### Ionisation energy, electron affinity and band gap in films that contain arsenic

The table holds the ionisation energy, electron affinity and band gap of 14 films that contain arsenic. All values are my own calculations with HSE06@PBE, run in GPAW 26.7.0. The geometries come from an earlier relaxation with PBEsol.

```
crystal           crystal structure    film  ionisation energy (eV)  electron affinity (eV)  band gap (eV)
Al5As4P(100)                    I-4   4.5 Å                     6.0                     4.7           1.27
Al2GaAs2P(100)                 Imm2   4.0 Å                     6.0                     3.4           2.58
AlGaSbAs(11-20)                P3m1   4.2 Å                     5.7                     3.5           2.23
GaAs(10-10)                wurtzite   3.5 Å                     5.7                     3.2           2.42
AlGa2As2P(11-20)               P3m1   5.9 Å                     5.6                     4.7           0.91
Al2GaAs3(010)                  Imm2  12.1 Å                     5.6                     3.9           1.62
Al2InAs2P(100)                I-4m2   6.1 Å                     5.5                     4.8           0.74
Ga2AsP(100)                   P-4m2  13.7 Å                     5.4                     4.0           1.44
Mg2AsI(11-20)                   R3m   6.6 Å                     5.4                     3.3           2.09
AlGaInAs3(010)                 Imm2   6.2 Å                     5.4                     4.6           0.77
AlIn2As3(010)                  Imm2  12.6 Å                     5.3                     3.7           1.58
AlGa3SbAs3(010)                  Cm  10.2 Å                     5.2                     4.0           1.18
BaZnAsF(100)                 P4/nmm   6.3 Å                     3.9                     2.6           1.26
KMgAs(11-20)                 P6_3mc   4.5 Å                     3.4                     1.8           1.60
```

Al2InAs2P(100) has the largest electron affinity in the table, 4.8 eV, and KMgAs(11-20) the smallest, 1.8 eV. There is a tendency for the electron affinity to be smaller in crystals whose band gap is larger, but it does not hold for every pair. Compare Al2GaAs3(010) with BaZnAsF(100): the first has the larger band gap (1.62 eV against 1.26 eV) and still the larger electron affinity (3.9 eV against 2.6 eV). Al5As4P(100) and BaZnAsF(100) are almost equal in band gap, at 1.27 eV and 1.26 eV. Their electron affinities, 4.7 eV and 2.6 eV, are not.